The table lists the bulk moduli of 8 crystals that contain strontium, which I calculated with LDA in the unnamed plane-wave code. The mean atomic mass is taken from the formula and is not an output of the calculations.

```
crystal         structure  bulk modulus (GPa)  mean atomic mass (u)
SrHfO3               P4mm                 170                  62.8
SrSnO3              Pm-3m                 172                  50.9
SrRuO3              Pm-3m                 210                  47.3
SrZrO3               P4mm                 155                  45.4
SrF2             fluorite                  85                  41.9
SrO2               I4/mmm                 100                  39.9
SrCoO3              Pm-3m                 191                  38.9
SrVO3    cubic perovskite                 218                  37.3
```

SrVO3 has the highest bulk modulus in the table (218 GPa), and SrF2 has the lowest bulk modulus (85 GPa). There is no clear pattern connecting the bulk modulus with the mean atomic mass in these data.